The table below gives electron affinity, band gap and ionisation energy for 9 films with (001) faces, calculated with HSE06@PBE using GPAW. The crystal structures were relaxed beforehand with a different method, LDA.

```
crystal      crystal structure                    film  electron affinity (eV)  band gap (eV)  ionisation energy (eV)
SiGe(001)                 Pmma        16.5 Å, H-capped                   3.513           1.37                   4.883
MgCdO2(001)                  –  8 Å, Cd at the surface                   2.421           1.53                   3.948
PbS(001)             rock salt                  11.7 Å                   3.018           1.54                   4.561
HfO2(001)               rutile                   4.8 Å                   1.802           4.09                   5.894
Ta2O5(001)                C2/m                   6.9 Å                   3.065           4.57                   7.634
MgO(001)             rock salt                   6.2 Å                   1.369           5.11                   6.479
MgSiO3(001)               Pnma                   4.8 Å                   2.193           5.17                   7.359
CaMoO4(001)             I4_1/a                  13.8 Å                   3.292           5.21                   8.497
SiO2(001)             P4_12_12                   8.5 Å                   3.590           5.70                   9.290
```

Across the table, a higher ionisation energy tends to go with a larger band gap. Compare SiGe(001) with MgCdO2(001). Although SiGe(001) has the higher ionisation energy (4.883 eV, against 3.948 eV), its band gap of 1.37 eV is smaller than the 1.53 eV of MgCdO2(001). Of the crystals listed, SiO2(001) has the largest band gap (5.70 eV) and SiGe(001) the smallest (1.37 eV).